## Point defects in crystals that contain carbon: distance to the site's neighbours and change in volume per atom

The values in the table come from PBEsol calculations in VASP and give the distance to the site's neighbours and change in volume per atom of 11 point defects in crystals that contain carbon.

```json
[
  {"crystal": "Zr2CN", "crystal structure": "P4/mmm", "defect": "16.7% Hf", "mean distance to neighbours (Å)": 2.30, "change in volume (%)": -0.728},
  {"crystal": "Sc3AlC", "crystal structure": "Pm-3m", "defect": "12.5% Ga", "mean distance to neighbours (Å)": 3.15, "change in volume (%)": -0.301},
  {"crystal": "NbW2CN2", "crystal structure": "Cm", "defect": "16.7% Ta", "mean distance to neighbours (Å)": 2.20, "change in volume (%)": 0.037},
  {"crystal": "LiHC2O2", "crystal structure": "P-1", "defect": "N-doped, cell of 36 atoms", "mean distance to neighbours (Å)": 1.03, "change in volume (%)": 0.053},
  {"crystal": "Si5PbC6", "crystal structure": "P3m1", "defect": "4.17% N", "mean distance to neighbours (Å)": 1.81, "change in volume (%)": 0.071},
  {"crystal": "C", "crystal structure": "I4_1/amd", "defect": "N-doped, −1% biaxial strain in the (001) plane, cell of 32 atoms", "mean distance to neighbours (Å)": 1.57, "change in volume (%)": 0.415},
  {"crystal": "TiSi6C7", "crystal structure": "R3m", "defect": "16.7% Al", "mean distance to neighbours (Å)": 2.00, "change in volume (%)": 2.335},
  {"crystal": "K2CaC2O6", "crystal structure": "R-3m", "defect": "12.5% Al", "mean distance to neighbours (Å)": 1.69, "change in volume (%)": 3.427},
  {"crystal": "In2CO", "crystal structure": "P-6m2", "defect": "As-doped, cell of 32 atoms", "mean distance to neighbours (Å)": 2.56, "change in volume (%)": 4.399},
  {"crystal": "TaNbCN", "crystal structure": "Pmm2", "defect": "25% P", "mean distance to neighbours (Å)": 2.46, "change in volume (%)": 6.673},
  {"crystal": "VInC2", "crystal structure": "R3m", "defect": "25% P", "mean distance to neighbours (Å)": 2.38, "change in volume (%)": 13.575}
]
```

The distance to the site's neighbours is largest for Sc3AlC with 12.5% Ga, at 3.15 Å, and smallest for N-doped LiHC2O2, at 1.03 Å. Across the table, the change in volume per atom gives no clear indication of the distance to the site's neighbours.